The table lists minimum direct gap, formation energy and mean nearest-neighbour distance for 8 crystals that contain gallium, calculated with r2SCAN+D3(BJ) in VASP 6.6.1.

| crystal | structure | minimum direct gap (eV) | formation energy (eV/atom) | mean nearest-neighbour distance (Å) |
|---|---|---|---|---|
| GaIn3TeSe3 | Pm | 0.656 | -0.58 | 2.600 |
| GaAlAs2 | Cm | 1.499 | -0.51 | 2.441 |
| NaGaSeS | R3m | 1.335 | -0.97 | 2.619 |
| GaTlSeS | P-6m2 | 0.306 | -0.45 | 2.517 |
| Ga5InS6 | Cm | 1.991 | -0.80 | 2.340 |
| GaInTe2 | P3m1 | 0.697 | -0.42 | 2.682 |
| Al4GaSb2As3 | I-4m2 | 1.042 | -0.41 | 2.515 |
| Ga2Ge4O11 | P-1 | 2.546 | -1.85 | 1.749 |

The table shows mean nearest-neighbour distance falling as minimum direct gap rises. Crystals with a larger minimum direct gap mostly have a smaller mean nearest-neighbour distance. An exception: NaGaSeS has a larger minimum direct gap than GaTlSeS (1.335 eV, 0.306 eV), while its mean nearest-neighbour distance of 2.619 Å is larger than the 2.517 Å of GaTlSeS. Averaged over the 3 crystals that contain selenium, minimum direct gap is 0.766 eV. Over the remaining crystals it is 1.555 eV.